The table covers 13 crystals that contain titanium. Each row gives shear modulus, Debye temperature and density as calculated with PBEsol, using the unnamed plane-wave code.

```
crystal             structure  shear modulus (GPa)  elastic Debye temperature (K)  density (g/cm³)
TiSiO4                  F-43m                25.95                            456              1.9
Ti3Cu2Mo                P-3m1                39.91                            329              7.1
BaTiS3       cubic perovskite                41.29                            368              4.3
Ti3NbSi2Ge2              Pmmm                46.81                            378              6.0
Ti3TaSi2Ge2              Pmmm                56.37                            377              7.2
ThZrTiO6                   Cm                59.33                            428              6.3
Ti3WSi2Ge2               Pmmm                61.76                            392              7.4
BaSrTi2O6                 R3m                63.85                            485              5.6
Ti3WSi4                  Pmm2                63.92                            436              6.3
ZrTi2N                   Cmmm                91.49                            542              5.7
TiTaSi4                  P2/c               129.02                            597              6.7
TiCr3N4                 Pm-3m               157.61                            811              6.2
HfTiNbN3                 P3m1               173.78                            644              9.6
```

Of all the crystals here, TiCr3N4 comes out with the highest Debye temperature (811 K), while Ti3Cu2Mo has the lowest (329 K). As a rule, though not a strict one, a crystal with a higher Debye temperature also has a higher shear modulus.

TiSiO4 and Ti3TaSi2Ge2 go against this: TiSiO4 has the higher Debye temperature (456 K against 377 K), yet its shear modulus is lower, 25.95 GPa against 56.37 GPa. The crystals that contain nitrogen (3 of them) have a mean Debye temperature of 666 K, the others one of 425 K.